The table below lists density of states near the Fermi level and work function for 7 films with (110) faces. All values were calculated with PBEsol in GPAW 26.7.0. Before these calculations, the structures were relaxed with LDA.

| crystal | crystal structure | film | DOS within 0.2 eV of the Fermi level (states/eV per atom) | work function (eV) |
|---|---|---|---|---|
| TiRu(110) | CsCl type | 8.6 Å | 0.71 | 4.64 |
| InIrBi(110) | half-Heusler | 11.4 Å | 0.55 | 4.38 |
| HfC(110) | rock salt | 9.7 Å | 0.31 | 3.56 |
| TaC(110) | zinc blende | 10.1 Å | 0.43 | 4.09 |
| SrCa2Mg3Sc3Cd3(110) | – | 8 Å, Ca at the surface | 1.20 | 3.38 |
| WAs(110) | I4_1md | 5.9 Å | 0.62 | 4.55 |
| Cu(110) | fcc | 7.5 Å | 0.32 | 4.60 |

No clear link between the density of states near the Fermi level and the work function appears in these results. The work function of TiRu(110) is the largest in the set (4.64 eV). The work function of SrCa2Mg3Sc3Cd3(110) is the smallest (3.38 eV).